This table collects transverse speed of sound, band gap, heat capacity at 300 K and Grüneisen parameter for 8 crystals of space group P-4m2 that contain antimony, each calculated with PBEsol in VASP 6.6.1.

| crystal | transverse speed of sound (km/s) | band gap (eV) | isobaric heat capacity at 300 K (J/(K·mol of atoms)) | Grüneisen parameter at 300 K |
|---|---|---|---|---|
| Mg2AgAuSb2 | 1.801 | 0.00 | 25 | 1.8 |
| Mg2Cu2SnSb | 2.691 | 0.00 | 24 | 1.7 |
| LuYNi2Sb2 | 2.746 | 0.24 | 24 | 1.7 |
| NbVFe2Sb2 | 2.883 | 0.22 | 23 | 1.7 |
| Nb2FeRuSb2 | 2.939 | 0.27 | 23 | 1.6 |
| Ga2SbP | 2.777 | 0.26 | 23 | 0.8 |
| AlGa3Sb4 | 2.423 | 0.28 | 24 | 0.7 |
| Al3InSb4 | 2.391 | 0.91 | 23 | 0.5 |

As a rule, the entries with a larger band gap are those with a smaller Grüneisen parameter. The trend does not hold for Nb2FeRuSb2 and Ga2SbP. Although the band gap of Nb2FeRuSb2 is larger (0.27 eV versus 0.26 eV), its Grüneisen parameter is larger (1.6 versus 0.8).